Density of states near the Fermi level and change in volume per atom across point defects in crystals that contain yttrium

9 point defects in crystals that contain yttrium listed. Their density of states near the Fermi level and change in volume per atom were calculated with r2SCAN, run in GPAW 26.7.0.

```
crystal  crystal structure                                                             defect  DOS within 0.4 eV of the Fermi level (states/eV per atom)  change in volume (%)
YAl3            Cu3Au type                                                             25% Ca                                                       0.29                  0.66
YC2                   Immm  Hf-doped, +1% biaxial strain in the (100) plane, cell of 24 atoms                                                       0.26                 -1.76
YRh2           cubic Laves                                                             25% La                                                       0.66                  1.81
Y4Ge3                I-43d                                                           16.7% As                                                       0.60                 -0.87
Y3TiO6               P-62m                                                            16.7% P                                                       0.00                 10.93
Y2Zn17                R-3m                                                           5.88% Ni                                                       0.34                 -1.48
YOs2              P6_3/mmc                                                             25% Ca                                                       0.88                 -0.25
YAuSn               P6_3mc                                                             25% Cd                                                       0.30                  1.15
YRu3B2              P6/mmm                                                              25% C                                                       0.58                 -1.20
```

The change in volume per atom of Y3TiO6 with 16.7% P is the largest here, 10.93 %. That of Hf-doped YC2 is the smallest, -1.76 %. Density of states near the Fermi level shows no clear dependence on change in volume per atom in these rows.